For 18 crystals that contain platinum, the formation energy and Young's modulus were calculated with MACE-MPA-0, using MACE. The results are given in the table below.

| crystal | structure | formation energy (eV/atom) | Young's modulus (GPa) |
|---|---|---|---|
| Al2Co3Pt3 | Fmmm | -0.475 | 226 |
| Ni2Pt2Si3Ge | Pm | -0.526 | 173 |
| MnNi4Pd2Pt | Pmmm | -0.072 | 210 |
| PdPt3 | Cu3Au type | -0.026 | 159 |
| Fe2Ni3Pt | P4/mmm | -0.056 | 208 |
| Fe2NiCuPt4 | P4/mmm | -0.195 | 221 |
| Pt3RuSi2Ge2 | Pm | -0.574 | 176 |
| FePdPt2 | Pmmm | -0.182 | 243 |
| FeNi4Pd2Pt | P4mm | -0.048 | 214 |
| CoPd6PtSi8 | Pm | -0.560 | 170 |
| Y2Fe2Ni6CuPt | P-6m2 | -0.298 | 171 |
| Nb3Pt | Pm-3n | -0.431 | 237 |
| V6PdPt | Pm-3 | -0.282 | 197 |
| NiPtIr2Si4 | Pm | -0.651 | 227 |
| FeNiPdPt | P4/mmm | -0.107 | 232 |
| Ga2Pd3Pt3 | Fmmm | -0.462 | 151 |
| Fe2Co3Pt2 | I4/mmm | -0.043 | 225 |
| Cu4Pt | R-3m | -0.054 | 159 |

The formation energy ranges from -0.651 eV/atom for NiPtIr2Si4 to -0.026 eV/atom for PdPt3. There is no clear connection between the Young's modulus and the formation energy of these crystals. Splitting the table by whether the crystals contain silicon gives 4 crystals with a mean formation energy of -0.578 eV/atom, and a mean of -0.195 eV/atom for the rest.

Whether all of these crystals can be made is not something these calculations can tell. Some of them are known only on paper.